Computed transverse speed of sound, longitudinal speed of sound and Young's modulus for crystals that contain selenium

Below are r2SCAN values of transverse speed of sound, longitudinal speed of sound and Young's modulus for 11 crystals that contain selenium, all calculated with the unnamed code.

```
crystal       structure  transverse speed of sound (km/s)  longitudinal speed of sound (km/s)  Young's modulus (GPa)
Al3CuP2Se2        P-4m2                               3.3                                6.10                    102
OsTeSe           Pmn2_1                               2.9                                4.97                    223
Mg3TeSeS           P3m1                               2.3                                4.67                     44
In2CuAsSe2        I-4m2                               2.1                                4.05                     65
ZnCu2PbSe2S2       Fmm2                               2.0                                4.03                     61
GaAgSe2           I-42d                               1.8                                3.79                     47
Ca2GaAgSe4        I-42m                               1.2                                3.53                     16
ZnHgSe2          P6_3mc                               1.7                                3.47                     53
CdHgSeS            Pmm2                               1.5                                3.41                     41
MgHgTeSe           P3m1                               1.6                                3.27                     39
Ge3SnSe8             C2                               1.6                                2.71                     28
```

A higher transverse speed of sound mostly goes with a higher longitudinal speed of sound, though not in every case. MgHgTeSe runs against this trend: its transverse speed of sound is higher than that of Ca2GaAgSe4 (1.6 km/s against 1.2 km/s), yet its longitudinal speed of sound is lower (3.27 km/s against 3.53 km/s). A mean transverse speed of sound of 2.5 km/s holds for the 3 crystals that contain copper, compared with 1.8 km/s for the remaining ones. Al3CuP2Se2 has the highest transverse speed of sound (3.3 km/s) and Ca2GaAgSe4 the lowest transverse speed of sound (1.2 km/s).